Listed below are the effective hole mass, effective electron mass and minimum direct gap of 12 crystals that contain zinc. The numbers come from calculations with PBE+D4 as the method and CP2K 2026.2 as the code.

\begin{tabular}{lrrrr}
\hline
crystal & structure & hole mass (mₑ) & electron mass (mₑ) & minimum direct gap (eV) \\
\hline
Mg5ZnO6 & Cmmm & 0.842 & 0.30 & 3.557 \\
MgZn2S3 & I-4m2 & 0.449 & 0.19 & 2.400 \\
MgZnSe2 & Cm & 0.355 & 0.14 & 1.709 \\
MgZn3CdS5 & R3m & 0.548 & 0.18 & 1.645 \\
Zn2CdSe2S & I-4m2 & 0.239 & 0.10 & 1.049 \\
SrZnPF & P4/nmm & 0.432 & 0.25 & 0.883 \\
MgZn2CdO4 & Amm2 & 0.514 & 0.17 & 0.718 \\
ZnCd5Se3S3 & P3m1 & 0.273 & 0.09 & 0.635 \\
ZnCdTeSe & Pmm2 & 0.160 & 0.07 & 0.593 \\
Zn3CdHgTe5 & Cm & 0.120 & 0.05 & 0.526 \\
ZnHgS2 & P-4m2 & 0.173 & 0.07 & 0.516 \\
ZnCd3Te2Se2 & Pm & 0.158 & 0.06 & 0.388 \\
\hline
\end{tabular}

In most pairs of crystals, the one with the larger minimum direct gap also has the larger effective electron mass. Compare MgZnSe2 with SrZnPF: although MgZnSe2 has the larger minimum direct gap, 1.709 eV as opposed to 0.883 eV, its effective electron mass (0.14 mₑ) is smaller than that of SrZnPF (0.25 mₑ). Averaged over the 5 crystals that contain magnesium, the minimum direct gap is 2.006 eV, and over the remaining ones it is 0.656 eV. Not all of the crystals here are known to be makeable. Some exist only on paper, and the calculations do not settle the question.